Calculated values of volume per atom and density for 12 crystals of three elements follow. Method: PBE. Program: VASP 6.6.1. Mean atomic masses follow from the formulas, not from the calculations.

| crystal | structure | mean atomic mass (u) | volume per atom (Å³) | density (g/cm³) |
|---|---|---|---|---|
| Zr2NbTe4 | F-43m | 112.3 | 38.95 | 4.8 |
| Mg2ZrH6 | Fm-3m | 16.2 | 11.01 | 2.4 |
| TaVN2 | P4/mmm | 65.0 | 9.99 | 10.8 |
| ZrWS3 | Cmmm | 74.2 | 24.41 | 5.1 |
| NbAl4Ga2 | P6/mmm | 48.6 | 19.34 | 4.2 |
| YZr2O2 | I4/mmm | 60.7 | 20.53 | 4.9 |
| Li2AlO | P3m1 | 14.2 | 12.90 | 1.8 |
| LaYN2 | P-3m1 | 64.0 | 16.79 | 6.3 |
| Ca3Si2N | P-6m2 | 31.7 | 21.35 | 2.5 |
| TiSeF2 | P4/mmm | 41.2 | 19.00 | 3.6 |
| Sn2TeO2 | Cmmm | 79.4 | 23.79 | 5.5 |
| SiGe2N2 | P4/mbm | 40.3 | 14.44 | 4.6 |

The density ranges from 1.8 g/cm³ for Li2AlO to 10.8 g/cm³ for TaVN2. A higher mean atomic mass tends to go with a higher density. Zr2NbTe4 is an exception: its mean atomic mass is higher than that of LaYN2 (112.3 u against 64.0 u), yet its density is lower (4.8 g/cm³ against 6.3 g/cm³). Compared with LaYN2, Zr2NbTe4 has heavier atoms yet a lower density. The cause is its larger volume per atom, 38.95 Å³ against 16.79 Å³. TaVN2 and LaYN2 are close in mean atomic mass, at 65.0 u and 64.0 u, yet far apart in density, at 10.8 g/cm³ and 6.3 g/cm³.